## Crystals that contain sulfur: mean nearest-neighbour distance, density and formation energy

The table below lists the mean nearest-neighbour distance, density and formation energy of 17 crystals that contain sulfur, all calculated with LDA in CP2K.

| crystal | mean nearest-neighbour distance (Å) | density (g/cm³) | formation energy (eV/atom) |
|---|---|---|---|
| Ga2In6Te6SeS (P1) | 2.864 | 6.8 | -0.33 |
| InSbTe2S (R3m) | 2.835 | 6.4 | -0.28 |
| Sb4TeSe3S2 (Pm) | 2.765 | 5.9 | -0.24 |
| Cd4HgTe4S (Imm2) | 2.681 | 6.3 | -0.35 |
| In8Te3Se3S2 (P3m1) | 2.668 | 5.6 | -0.43 |
| ZrSnTeSeS2 (P3m1) | 2.636 | 5.5 | -0.89 |
| Mg4SnTe2S3 (I4mm) | 2.624 | 4.3 | -0.95 |
| Cd4TeSeS2 (Pm) | 2.560 | 5.5 | -0.54 |
| MoTeS (P-3m1) | 2.504 | 6.9 | -0.58 |
| ZrMoS4 (P-6m2) | 2.463 | 4.7 | -1.26 |
| Ga4TeSe2S (P3m1) | 2.437 | 5.1 | -0.52 |
| Zn2SeS (Amm2) | 2.434 | 5.3 | -0.44 |
| MoSeS (R3m) | 2.429 | 6.3 | -0.89 |
| Ga3InSe2S2 (P3m1) | 2.426 | 4.9 | -0.61 |
| Ga2SeS (Cm) | 2.350 | 4.7 | -0.66 |
| Zn7Se3S4 (R3m) | 2.328 | 4.9 | -0.82 |
| MgZn3S4 (P3m1) | 2.312 | 3.7 | -1.05 |

As a rough rule, crystals with a higher formation energy here also tend to have a higher density, though not in every case. Ga4TeSe2S and MoSeS go against the trend. The formation energy is higher for Ga4TeSe2S (-0.52 eV/atom versus -0.89 eV/atom), but the density of Ga4TeSe2S (5.1 g/cm³) is lower than that of MoSeS (6.3 g/cm³). Likewise, Sb4TeSe3S2 does not follow the pattern when compared with MoTeS. Its formation energy is higher, at -0.24 eV/atom against -0.58 eV/atom, while its density, at 5.9 g/cm³, is lower than that of MoTeS, which is 6.9 g/cm³. If you take the 3 entries that contain zinc, their density averages 4.6 g/cm³. For the others the average is 5.6 g/cm³. If you sort by density, MoTeS comes out on top with 6.9 g/cm³ and MgZn3S4 at the bottom with 3.7 g/cm³.